### Density of states near the Fermi level, volume per atom and density of crystals that contain gallium from calculation

For 6 crystals that contain gallium, the density of states near the Fermi level, volume per atom and density given in the table were obtained from WC calculations performed with SIESTA. Unlike the other columns, the mean atomic mass was obtained from the formula rather than from the calculations.

| crystal | structure | mean atomic mass (u) | DOS within 0.2 eV of the Fermi level (states/eV per atom) | volume per atom (Å³) | density (g/cm³) |
|---|---|---|---|---|---|
| CaLiGa | P-6m2 | 38.91 | 0.83 | 22.446 | 2.9 |
| Ti2GaMo | P4/mmm | 65.35 | 0.65 | 15.525 | 7.0 |
| SrGa4 | I4/mmm | 73.30 | 0.22 | 20.838 | 5.8 |
| Ga2Pt | antifluorite | 111.51 | 0.40 | 17.660 | 10.5 |
| LiGa3Hg3Bi | P4mm | 128.36 | 0.35 | 20.622 | 10.3 |
| GaIn3Bi4 | P-43m | 156.26 | 0.09 | 36.916 | 7.0 |

The density of states near the Fermi level is highest for CaLiGa (0.83 states/eV per atom) and lowest for GaIn3Bi4 (0.09 states/eV per atom). The density of states near the Fermi level tends to decrease as the mean atomic mass increases, so that crystals whose mean atomic mass is higher mostly show a lower density of states near the Fermi level. Not all pairs follow the trend. For Ga2Pt, the mean atomic mass is higher than for SrGa4 (111.51 u against 73.30 u), while the density of states near the Fermi level of Ga2Pt (0.40 states/eV per atom) is higher than that of SrGa4 (0.22 states/eV per atom).